## Films that contain iron: work function and net spin moment per atom

Below are LDA results for 8 films that contain iron. The calculations were run in CP2K and give the work function and net spin moment per atom of each crystal. The atomic positions and cell shapes were taken from a prior PBE relaxation.

| crystal | crystal structure | film | work function (eV) | net moment per atom (μB) |
|---|---|---|---|---|
| MnFeB8(110) | P2/m | 7.5 Å | 5.2 | 0.0 |
| FeB(001) | Pnma | 6.0 Å | 4.8 | 0.9 |
| FeNi6(100) | C2/m | 4.1 Å | 4.9 | 1.1 |
| Fe3Ge(111) | Cu3Au type | 6.3 Å | 4.6 | 1.7 |
| FeNi(11-20) | R-3m | 5.0 Å | 4.2 | 1.8 |
| Fe2Ni(001) | I4/mmm | 5.6 Å | 4.3 | 2.2 |
| MnFeNi2(100) | I-4m2 | 3.6 Å | 3.7 | 2.2 |
| FeCo(110) | CsCl type | 8.0 Å | 4.6 | 2.3 |

The net spin moment per atom generally decreases with increasing work function. This holds for most, though not necessarily all, of the crystals. An example against the trend is FeCo(110). Its work function of 4.6 eV exceeds the 4.2 eV of FeNi(11-20). Its net spin moment per atom of 2.3 μB is nonetheless larger than that of FeNi(11-20), which is 1.8 μB. The mean work function is 4.3 eV for the 4 crystals that contain nickel. It is 4.8 eV for all other crystals listed.